# Mean nearest-neighbour distance, formation energy and band gap of crystals of space group R3m that contain bromine

We ran PBEsol calculations in VASP 6.6.1 on 14 crystals of space group R3m that contain bromine, and what you see in the table are the resulting mean nearest-neighbour distance, formation energy and band gap.

```
crystal,mean nearest-neighbour distance (Å),formation energy (eV/atom),band gap (eV)
CsBrO3,1.98,-0.787,3.92
NiAgPBr,2.36,-0.103,0.00
ZnCdAsBr,2.49,-0.264,0.00
CsS3Br,2.57,-0.411,1.43
AgAuBr2,2.61,-0.131,0.00
AgHgBr2,2.71,-0.234,0.00
AuSbAsBr,2.77,-0.038,0.00
BaSrBrN,2.81,-1.364,1.49
K2TeBr3Cl3,2.83,-1.223,2.07
K2WI3Br3,2.84,-0.964,0.00
KYBr2Cl2,2.84,-2.059,4.00
Rb2SI3Br3,2.85,-0.891,0.62
RbYBr2Cl2,2.85,-2.064,4.02
K2TeI3Br3,3.00,-1.033,1.46
```

There's a tendency here in the other direction. Where the formation energy is higher, the mean nearest-neighbour distance is usually smaller. If you compare AuSbAsBr with CsBrO3, it goes against the trend. AuSbAsBr has the higher formation energy (-0.038 eV/atom against -0.787 eV/atom), and still its mean nearest-neighbour distance (2.77 Å) is larger than that of CsBrO3 (1.98 Å). Another case of the same kind is Rb2SI3Br3 next to BaSrBrN. Here Rb2SI3Br3 sits at -0.891 eV/atom in formation energy and BaSrBrN at -1.364 eV/atom, so Rb2SI3Br3 is the one whose formation energy is higher. Even so, Rb2SI3Br3 has a mean nearest-neighbour distance of 2.85 Å, which is larger than the 2.81 Å of BaSrBrN. The mean nearest-neighbour distance spans from 1.98 Å for CsBrO3 up to 3.00 Å for K2TeI3Br3.